**Comparing change in volume per atom, distance to the site's neighbours, gap between filled and empty levels and maximum atomic spin moment across point defects in crystals that contain oxygen**

The table below lists the change in volume per atom, distance to the site's neighbours, gap between filled and empty levels and maximum atomic spin moment of 10 point defects in crystals that contain oxygen, and every value in it was calculated with r2SCAN in the unnamed plane-wave code.

```
crystal    crystal structure                      defect  change in volume (%)  mean distance to neighbours (Å)  gap between filled and empty levels (eV)  max. spin moment of an atom (μB)
BiFeO3                   R3c  Au-doped, cell of 40 atoms                  2.05                           2.1740                                      1.23                              3.88
ZrHf2TiO8                I-4  Sc-doped, cell of 24 atoms                  0.15                           2.2340                                      0.00                              0.10
In2Ge2O7               Fd-3m   B-doped, cell of 44 atoms                  0.62                           2.1152                                      0.08                              0.42
Mg2SiO4                P-3m1  In-doped, cell of 42 atoms                  2.56                           2.0356                                      0.00                              0.21
Sr2ZnMoO6               I4/m  Ta-doped, cell of 40 atoms                  0.32                           1.9767                                      0.00                              0.09
CsPH2O4                 P2_1                      25% Sn                  8.10                           1.9481                                      0.02                              0.16
PbTiO3                  P4mm   C-doped, cell of 30 atoms                  0.85                           2.0236                                      0.78                              0.91
HfO2                P4_2/nmc                     12.5% W                 -1.49                           2.0060                                      1.74                              1.10
Nb2Cu3O8                 P-1   W-doped, cell of 26 atoms                 -0.39                           1.9508                                      0.00                              0.66
SrSnO3                  Imma                     16.7% P                 15.31                           2.5046                                      0.00                              0.54
```

As a rule of thumb for this table, a larger gap between filled and empty levels mostly comes with a larger maximum atomic spin moment, even if not every pair of crystals follows it. The comparison of CsPH2O4 with 25% Sn with W-doped Nb2Cu3O8 goes against the trend. Although CsPH2O4 with 25% Sn has the larger gap between filled and empty levels of the two, 0.02 eV rather than 0.00 eV, its maximum atomic spin moment is smaller: 0.16 μB against 0.66 μB. If we sort the table by maximum atomic spin moment, Au-doped BiFeO3 comes out on top with 3.88 μB, and Ta-doped Sr2ZnMoO6 sits at the bottom with 0.09 μB.